The table lists the shear modulus and c-axis phonon-limited resistivity at 300 K of 13 crystals that contain copper, calculated with PBEsol in the unnamed plane-wave code.

```
crystal             shear modulus (GPa)  c-axis phonon-limited resistivity at 300 K (μΩ cm)
In2Cu2SnSb (P-4m2)                16.22                                                9.91
In2CuAu (P-3m1)                   18.27                                               10.01
Cu6PtRh (P-6m2)                   46.89                                               10.08
Ta2CuRh (I4/mmm)                  57.20                                               20.11
Ti2CuW (P4/mmm)                   59.59                                               26.68
AlNiCu2 (P4/mmm)                  66.35                                                9.06
TaAlNiCu (P4mm)                   67.47                                               23.43
Nb4Cu3 (P6/mmm)                   74.82                                               23.83
Al3CoCu (P3m1)                    87.67                                                9.33
TaCu2 (P6/mmm)                    89.58                                                4.69
TiCuRuW (P4mm)                    95.85                                               41.32
CuPtIrRu (P3m1)                  110.16                                               22.47
CuIr3 (P-6m2)                    136.22                                               20.28
```

The table reveals no clear link between the c-axis phonon-limited resistivity at 300 K and the shear modulus.

Such calculations leave open whether all these crystals can be made, and several of them exist only as calculated structures.